For 14 films with (100) faces, the work function and density of states near the Fermi level were calculated with PBE, using GPAW 26.7.0. The results are given in the table below. The structures used here come from an earlier relaxation with PBEsol.

\begin{tabular}{lrrrr}
\hline
crystal & crystal structure & film & work function (eV) & DOS within 0.2 eV of the Fermi level (states/eV per atom) \\
\hline
ZrTiSi2Ge2(100) & C2 & 8.7 Å & 4.013 & 0.449 \\
Ti2Ga3Si3(100) & – & 8 Å, Si at the surface & 4.439 & 0.451 \\
IrTe2(100) & C2/m & 10.0 Å & 4.666 & 0.466 \\
WGe2(100) & I4/mmm & 14.9 Å & 4.734 & 0.474 \\
LaCu2Ge2(100) & I4/mmm & 8.4 Å & 3.894 & 0.504 \\
HfTiSi2(100) & Pmn2\_1 & 5.5 Å & 3.928 & 0.524 \\
In6Sn(100) & C2/m & 11.2 Å & 3.943 & 0.579 \\
Si2Sn(100) & – & 9 Å, Si at the surface & 4.652 & 0.620 \\
NbGeSb(100) & P4/nmm & 9.2 Å & 4.362 & 0.657 \\
Co2PtRe3B3(100) & – & 8 Å, Pt at the surface & 5.418 & 0.684 \\
Ca3Hg2(100) & P4/mbm & 12.6 Å & 2.986 & 0.742 \\
Ti3Se2S(100) & – & 10 Å, S at the surface & 4.702 & 0.800 \\
TaVP2(100) & Imm2 & 8.0 Å & 4.701 & 0.827 \\
Hf2GaSi(100) & Pmn2\_1 & 3.7 Å & 4.024 & 1.105 \\
\hline
\end{tabular}

Of the crystals in the table, Co2PtRe3B3(100) has the largest work function, at 5.418 eV, and Ca3Hg2(100) has the smallest, at 2.986 eV. Knowing the density of states near the Fermi level of a crystal in this table says little about its work function.